Calculated values of band gaps for 11 crystals that contain silicon follow. Method: r2SCAN+rVV10. Program: the unnamed code. Mean atomic mass is taken from the formula, not from the calculations.

| crystal | structure | band gap (eV) | mean atomic mass (u) |
|---|---|---|---|
| SiO2 | I-42d | 6.57 | 20 |
| SiO2 | C2/c | 6.51 | 20 |
| SiO2 | P4_32_12 | 6.35 | 20 |
| SiO2 | C222_1 | 6.28 | 20 |
| SiO2 | P6_322 | 6.05 | 20 |
| SiO2 | Imma | 6.00 | 20 |
| SiI4 | Pa-3 | 3.05 | 107 |
| MoSi2 | P6_222 | 0.15 | 51 |
| NbSi2 | P6_222 | 0.00 | 50 |
| YSi | Cmcm | 0.00 | 58 |
| SiRh2 | Pnma | 0.00 | 78 |

Mean band gap: 6.29 eV for the 6 crystals that contain oxygen, 0.64 eV for the rest. A larger band gap mostly goes with a lower mean atomic mass in this table. SiI4 has a larger band gap than NbSi2 (3.05 eV against 0.00 eV). Its mean atomic mass is nevertheless higher: 107 u against 50 u.